Calculated effective electron mass and mean nearest-neighbour distance across crystals of space group Amm2 that contain oxygen

The table below collects the calculated effective electron mass and mean nearest-neighbour distance of 8 crystals of space group Amm2 that contain oxygen, obtained with PBEsol in VASP. Only the mean atomic mass was not calculated, since it follows directly from the formula.

| crystal | mean atomic mass (u) | electron mass (mₑ) | mean nearest-neighbour distance (Å) |
|---|---|---|---|
| ZrTiPb2O6 | 65 | 0.843 | 2.013 |
| MgSn3O4 | 56 | 0.254 | 2.096 |
| Rb2KTa3B2O12 | 48 | 0.535 | 1.850 |
| ZrHf6SnO16 | 64 | 1.028 | 2.039 |
| KZr2BiO6 | 53 | 1.001 | 2.137 |
| Zr2HfGeO8 | 47 | 0.604 | 1.961 |
| RbTlAu2O4 | 93 | 0.889 | 2.194 |
| Na3Ta2NbB2O12 | 37 | 0.640 | 1.824 |

Broadly, the mean nearest-neighbour distance and the mean atomic mass move in the same direction: the larger the one, the higher the other, with some exceptions. An exception appears with KZr2BiO6 and ZrTiPb2O6. Although KZr2BiO6 has the larger mean nearest-neighbour distance (2.137 Å against 2.013 Å), its mean atomic mass of 53 u is lower than the 65 u of ZrTiPb2O6. Of the crystals listed, RbTlAu2O4 has the largest mean nearest-neighbour distance, 2.194 Å, and Na3Ta2NbB2O12 the smallest, 1.824 Å.